### Calculated mean nearest-neighbour distance and maximum zone-centre phonon frequency without LO shift of crystals that contain arsenic

Listed below are 13 crystals that contain arsenic with their mean nearest-neighbour distance and maximum zone-centre phonon frequency without LO shift. These are calculated values, obtained with GFN1-xTB in tblite.

| crystal | mean nearest-neighbour distance (Å) | max. phonon at Γ, no LO shift (cm⁻¹) |
|---|---|---|
| In7As3P4 (Cm) | 2.59 | 342.63 |
| In3BAs2P2 (Pmm2) | 2.31 | 640.75 |
| In5AsP3N (Cm) | 2.45 | 408.25 |
| Ga3In2As5 (R3m) | 2.50 | 259.42 |
| Ga6SbAsP4 (Cm) | 2.46 | 323.60 |
| Ga2In5As3P4 (R3m) | 2.52 | 364.54 |
| Ga2AsP (R3m) | 2.45 | 303.29 |
| AlGa7As6P2 (R3) | 2.42 | 387.98 |
| Al5SbAs3P (R3m) | 2.41 | 409.48 |
| In5SbAs4 (R3m) | 2.65 | 232.39 |
| Al2Ga2As3P (Pm) | 2.41 | 386.05 |
| Al4GaAs5 (Imm2) | 2.42 | 351.76 |
| AlB3As4 (P-43m) | 2.13 | 615.85 |

Of the crystals in the table, In5SbAs4 has the largest mean nearest-neighbour distance, at 2.65 Å, and AlB3As4 has the smallest mean nearest-neighbour distance, at 2.13 Å. The maximum zone-centre phonon frequency without LO shift and the mean nearest-neighbour distance tend to move in opposite directions: crystals with a higher maximum zone-centre phonon frequency without LO shift mostly show a smaller mean nearest-neighbour distance. An exception can be seen in Ga2In5As3P4, whose maximum zone-centre phonon frequency without LO shift (364.54 cm⁻¹) is higher than that of Ga2AsP (303.29 cm⁻¹), while its mean nearest-neighbour distance (2.52 Å) is larger than that of Ga2AsP (2.45 Å).